The band gap, density, formation energy and effective hole mass below are computed values. We got them with revTPSS in VASP 6.6.1, for 10 crystals that contain aluminium.

| crystal | structure | band gap (eV) | density (g/cm³) | formation energy (eV/atom) | hole mass (mₑ) |
|---|---|---|---|---|---|
| LaScAl2O6 | P-3m1 | 3.52 | 4.63 | -3.12 | 1.640 |
| BaHfAl2O6 | I-42m | 3.38 | 7.21 | -2.99 | 0.943 |
| ScAlN2 | P3m1 | 3.07 | 3.31 | -1.44 | 2.695 |
| LaAl2BiO6 | P-3m1 | 2.18 | 6.21 | -2.51 | 1.889 |
| Al2InAsP2 | I-4m2 | 1.51 | 3.68 | -0.39 | 0.260 |
| YAlGaN3 | Imm2 | 1.45 | 5.71 | -0.91 | 0.407 |
| Al2AsP | R3m | 1.38 | 3.05 | -0.51 | 0.299 |
| Y3AlInN5 | R3m | 0.98 | 6.11 | -1.19 | 0.614 |
| Al4SbAsP2 | Pm | 0.56 | 3.28 | -0.37 | 0.263 |
| Al2In2SbAsP2 | Pm | 0.54 | 4.37 | -0.22 | 0.171 |

The effective hole mass and the formation energy mostly pull in opposite directions. The crystals with the larger effective hole mass tend to have the lower formation energy. Here's an exception. The effective hole mass of ScAlN2, 2.695 mₑ, is larger than the 1.640 mₑ of LaScAl2O6. Even so, the formation energy of ScAlN2 is higher: -1.44 eV/atom, where LaScAl2O6 has -3.12 eV/atom. Split the table. The 4 crystals that contain phosphorus have a mean effective hole mass of 0.248 mₑ. The others have 1.365 mₑ.